## Computed density of states near the Fermi level, distance to the site's neighbours and change in volume per atom of point defects in crystals that contain carbon

Calculations with WC in SIESTA 5.4.2 gave density of states near the Fermi level, distance to the site's neighbours and change in volume per atom for 6 point defects in crystals that contain carbon. The table collects the results.

```
crystal   crystal structure    defect  DOS within 0.4 eV of the Fermi level (states/eV per atom)  mean distance to neighbours (Å)  change in volume (%)
Si2GeC                 Pmm2   12.5% P                                                        0.2                             2.32                 -0.65
MoC                 WC type    25% Mn                                                        0.3                             2.13                 -5.43
Ta3Nb2C5             I4/mmm     20% B                                                        0.3                             2.25                  1.51
Ge8Pb3C                  Pm   12.5% P                                                        0.3                             2.42                 -4.59
WSiC2                  P3m1  12.5% In                                                        0.4                             2.18                  1.79
MoSi2C3                P3m1    25% Sb                                                        0.4                             2.40                 14.15
```

A higher density of states near the Fermi level mostly goes with a larger change in volume per atom. This is a tendency, not a strict rule. Compare MoC with 25% Mn with Si2GeC with 12.5% P. The density of states near the Fermi level of MoC with 25% Mn is higher: 0.3 states/eV per atom against 0.2 states/eV per atom. The change in volume per atom of MoC with 25% Mn is smaller: -5.43 % against -0.65 %. The change in volume per atom ranges from -5.43 % for MoC with 25% Mn to 14.15 % for MoSi2C3 with 25% Sb. In the table, 3 crystals contain silicon. Their mean change in volume per atom is 5.10 %, against -2.84 % for the rest.